Calculated Poisson's ratio and Young's modulus of crystals that contain aluminium

Listed are 10 crystals that contain aluminium together with their Poisson's ratio and Young's modulus. The numbers come from calculations with PET-OMAD-S, run in UPET. The mean atomic mass in the table is taken from the formula, not from the calculations.

| crystal | Poisson's ratio | mean atomic mass (u) | Young's modulus (GPa) |
|---|---|---|---|
| AlB3N4 (Cm) | 0.2134 | 14 | 516 |
| YAl4N5 (I4/m) | 0.2445 | 27 | 360 |
| AlN (zinc blende) | 0.2530 | 20 | 287 |
| Hf3AlN (Cmcm) | 0.2542 | 115 | 206 |
| AlGa4Sb4As (Cm) | 0.2587 | 87 | 74 |
| Al6AsP5 (Cm) | 0.2787 | 33 | 106 |
| Al5InAsP5 (R3) | 0.2896 | 40 | 97 |
| TaAl7Rh3W (P312) | 0.3154 | 72 | 176 |
| Al2CdPt (P-3m1) | 0.3331 | 90 | 58 |
| TiAl2Ru (F-43m) | 0.3683 | 51 | 122 |

- The highest Poisson's ratio in the table belongs to TiAl2Ru, at 0.3683. At the other end, AlB3N4 has the lowest Poisson's ratio, at 0.2134.
- As a rough rule in this set, the higher the Young's modulus, the lower the Poisson's ratio, with some pairs breaking the pattern.
- The trend does not hold for TaAl7Rh3W compared with AlGa4Sb4As. Although TaAl7Rh3W has the higher Young's modulus, 176 GPa against 74 GPa, its Poisson's ratio of 0.3154 is higher than the 0.2587 of AlGa4Sb4As.
- Among these crystals, 4 contain nitrogen. Their mean Poisson's ratio is 0.2413, while the rest have a mean Poisson's ratio of 0.3073.

These results do not show that every listed crystal can be made. Several may exist only on paper.